Each row gives the maximum atomic spin moment, mean nearest-neighbour distance and formation energy of one of 12 crystals that contain iron, as calculated with PBEsol in Quantum ESPRESSO 7.5.

| crystal | structure | max. spin moment of an atom (μB) | mean nearest-neighbour distance (Å) | formation energy (eV/atom) |
|---|---|---|---|---|
| LiFePO4 | Pnma | 3.3 | 1.70 | -1.991 |
| NaFeO2 | P4_12_12 | 3.6 | 1.98 | -1.380 |
| MgFe2O4 | spinel | 3.7 | 1.99 | -1.637 |
| La2AlFeO6 | C2/m | 3.8 | 2.01 | -2.923 |
| Sr2MnFeO6 | Fm-3m | 2.7 | 2.05 | -2.225 |
| MnFe2 | Fmmm | 2.2 | 2.40 | 0.058 |
| MnFeCoNi | P4mm | 2.3 | 2.41 | 0.016 |
| AlFeCo2 | Cmcm | 2.8 | 2.42 | -0.308 |
| FeCoNi2 | Pmmm | 2.4 | 2.44 | 0.094 |
| Fe2Co3Pd | P3m1 | 2.6 | 2.45 | 0.106 |
| V2FeSi | Heusler | 2.0 | 2.51 | -0.283 |
| MnFeCo3Pd3 | Amm2 | 3.3 | 2.53 | 0.028 |

- Of all entries, Fe2Co3Pd has the highest formation energy, at 0.106 eV/atom, and La2AlFeO6 the lowest, at -2.923 eV/atom.
- The tendency is clear but not strict: a higher formation energy usually means a larger mean nearest-neighbour distance.
- Compare NaFeO2 with Sr2MnFeO6: formation energy -1.380 eV/atom against -2.225 eV/atom, mean nearest-neighbour distance 1.98 Å against 2.05 Å. The formation energy of NaFeO2 is higher, yet its mean nearest-neighbour distance is smaller.
- For the 5 crystals that contain oxygen, the mean formation energy is -2.031 eV/atom, against -0.041 eV/atom for the others.